## Calculated elastic constant C12 and transverse speed of sound for crystals of three elements

The following elastic constant C12 and transverse speed of sound values were obtained from MACE 0.3.16 calculations with MACE-MPA-0. The set comprised 16 crystals of three elements.

| crystal | C12 (GPa) | transverse speed of sound (km/s) |
|---|---|---|
| Ti2InB (P6_3/mmc) | 96.87 | 3.11 |
| WGeC2 (R3m) | 102.60 | 2.70 |
| CeGd2O3 (I-4m2) | 55.75 | 1.87 |
| Ga3AlN4 (P3m1) | 107.82 | 4.39 |
| WMoSi4 (I4_1/amd) | 120.07 | 4.85 |
| AlNiCu2 (P3m1) | 109.02 | 2.70 |
| HfHgO3 (R32) | 86.79 | 1.72 |
| Sc2InN3 (P-3m1) | 116.73 | 4.35 |
| TaNb3C4 (R-3m) | 208.65 | 4.49 |
| TiNbN2 (P4/mmm) | 291.86 | 4.04 |
| Ti6SiGe2 (P-62m) | 110.30 | 3.88 |
| Be4CdAu3 (R3) | 122.71 | 1.91 |
| GaInSe3 (R32) | 67.05 | 1.07 |
| In3SbAs2 (P3m1) | 34.01 | 1.84 |
| CoNi3Ag4 (R3m) | 105.80 | 2.19 |
| LaNbC2 (P4/mmm) | 128.71 | 3.57 |

In most cases, the crystals with the higher elastic constant C12 also showed the higher transverse speed of sound. Be4CdAu3 and Ga3AlN4 went against this trend. Be4CdAu3 had the higher elastic constant C12 of the two (122.71 GPa against 107.82 GPa), yet its transverse speed of sound was lower: 1.91 km/s against 4.39 km/s. Another departure from the tendency was recorded for TiNbN2 against WMoSi4. Although TiNbN2 had the higher elastic constant C12 of the two (291.86 GPa versus 120.07 GPa), its transverse speed of sound was lower than that of WMoSi4 (4.04 km/s versus 4.85 km/s). Similar elastic constant C12 did not mean similar transverse speed of sound here: Ga3AlN4 and CoNi3Ag4 had 107.82 GPa and 105.80 GPa, but 4.39 km/s and 2.19 km/s. A mean elastic constant C12 of 209.74 GPa was found for the 3 crystals that contain niobium, compared with 95.04 GPa for the remainder.